For 9 crystals of space group P3m1 that contain silver, transverse speed of sound and mean nearest-neighbour distance were calculated with VASP 6.6.1 at the PBEsol level, and the results are collected below.

```
crystal  transverse speed of sound (km/s)  mean nearest-neighbour distance (Å)
In3NiAg                              2.00                               2.6885
GaCuAg                               1.75                               2.6016
AlAgS2                               2.76                               2.3972
YZnAgP2                              2.71                               2.5410
InAgSn                               1.39                               2.8645
TiCuAg                               1.91                               2.6807
AlCuAg                               2.28                               2.6000
InNiAg                               1.58                               2.6745
CuAg                                 2.01                               2.5911
```

Ranked by transverse speed of sound, AlAgS2 stands at the top with 2.76 km/s and InAgSn at the bottom with 1.39 km/s. In general, the transverse speed of sound is lower where the mean nearest-neighbour distance is larger, with some exceptions. The trend does not hold for In3NiAg and GaCuAg. Although In3NiAg has the larger mean nearest-neighbour distance (2.6885 Å against 2.6016 Å), its transverse speed of sound is higher: 2.00 km/s against 1.75 km/s.